Films with (110) faces: calculated band gap, ionisation energy and electron affinity

This table contains 18 films with (110) faces. Their band gap, ionisation energy and electron affinity were computed in VASP with MS2. Before the values were calculated, the structures were relaxed with PBEsol.

| crystal | crystal structure | film | band gap (eV) | ionisation energy (eV) | electron affinity (eV) |
|---|---|---|---|---|---|
| SiS2(110) | I-42d | 13.3 Å | 2.77 | 6.97 | 4.195 |
| BN(110) | zinc blende | 6.4 Å | 2.64 | 6.67 | 4.027 |
| CdSe(110) | zinc blende | 12.9 Å | 1.48 | 5.84 | 4.360 |
| AlAs(110) | zinc blende | 10.0 Å | 1.04 | 5.63 | 4.587 |
| BC2N(110) | P222_1 | 10.2 Å | 0.65 | 5.60 | 4.953 |
| CdGeAs2(110) | I-42d | 4.2 Å | 1.12 | 5.46 | 4.347 |
| CdTe(110) | – | 14 Å, Te at the surface | 1.52 | 5.37 | 3.847 |
| InCuSe2(110) | I-42d | 4.1 Å | 1.47 | 5.35 | 3.878 |
| ZnSnP2(110) | I-42d | 7.9 Å | 0.82 | 5.33 | 4.511 |
| CuCl(110) | – | 9 Å, Cl at the surface | 1.28 | 5.22 | 3.938 |
| Cu5Br2Cl3(110) | – | 9 Å, Br at the surface | 1.25 | 5.17 | 3.923 |
| RuS2(110) | Pa-3 | 7.9 Å | 0.36 | 4.87 | 4.506 |
| Cu5Cl3F2(110) | – | 9 Å, F at the surface | 0.74 | 4.75 | 4.006 |
| SiGe(110) | zinc blende | 17.7 Å, H-capped | 1.21 | 4.73 | 3.526 |
| Cu5I2Cl3(110) | – | 9 Å, I at the surface | 0.98 | 4.67 | 3.686 |
| NaHO(110) | P2_1/m | 9.4 Å | 3.21 | 4.44 | 1.223 |
| GePbSeS(110) | Pmn2_1 | 7.6 Å | 0.74 | 4.31 | 3.569 |
| Sc3AlInN5(110) | I4mm | 8.9 Å | 1.03 | 3.88 | 2.849 |

Of all entries, SiS2(110) has the highest ionisation energy, at 6.97 eV, while Sc3AlInN5(110) has the lowest, at 3.88 eV. Where the electron affinity is larger, the ionisation energy is mostly higher too.

Against the trend, a larger electron affinity is found for ZnSnP2(110) than for BN(110) (4.511 eV and 4.027 eV), whereas the ionisation energy of ZnSnP2(110) is lower: 5.33 eV, compared with 6.67 eV. A deviation of the same kind is observed for RuS2(110) relative to CdTe(110). The electron affinity of RuS2(110) is larger, at 4.506 eV against 3.847 eV, but a lower ionisation energy is obtained for it (4.87 eV against 5.37 eV). Although BN(110) and Cu5Cl3F2(110) have almost equal electron affinities (4.027 eV and 4.006 eV), their ionisation energies are clearly different, at 6.67 eV and 4.75 eV.